Crystals of space group P4/mmm: density and mean nearest-neighbour distance

We calculated the density and mean nearest-neighbour distance of 14 crystals of space group P4/mmm. The method was PBEsol, and the program was the unnamed code.

| crystal | density (g/cm³) | mean nearest-neighbour distance (Å) |
|---|---|---|
| ScFeBi2O6 | 8.5 | 2.0682 |
| Li2TaNbO6 | 5.3 | 2.1181 |
| Sr2HfNbO6 | 6.7 | 2.1859 |
| TiInN2 | 7.1 | 2.2027 |
| NbRu3Si2 | 9.4 | 2.5320 |
| Al2RhIr | 10.9 | 2.5760 |
| WMoGe4 | 10.6 | 2.6718 |
| CuPd2Sn | 10.9 | 2.7035 |
| TaMo | 14.0 | 2.7556 |
| In2CuIr | 12.2 | 2.7844 |
| TiAg3 | 9.3 | 2.8203 |
| GaAlSb2 | 6.1 | 2.8374 |
| CsKF2 | 3.8 | 2.8455 |
| LiLaGa5In | 6.4 | 2.9539 |

Within this set, the density does not follow the mean nearest-neighbour distance in any evident way. TiAg3 and CsKF2 are almost equal in mean nearest-neighbour distance. They are far apart in density: 9.3 g/cm³ against 3.8 g/cm³. Their values of mean nearest-neighbour distance are 2.8203 Å and 2.8455 Å.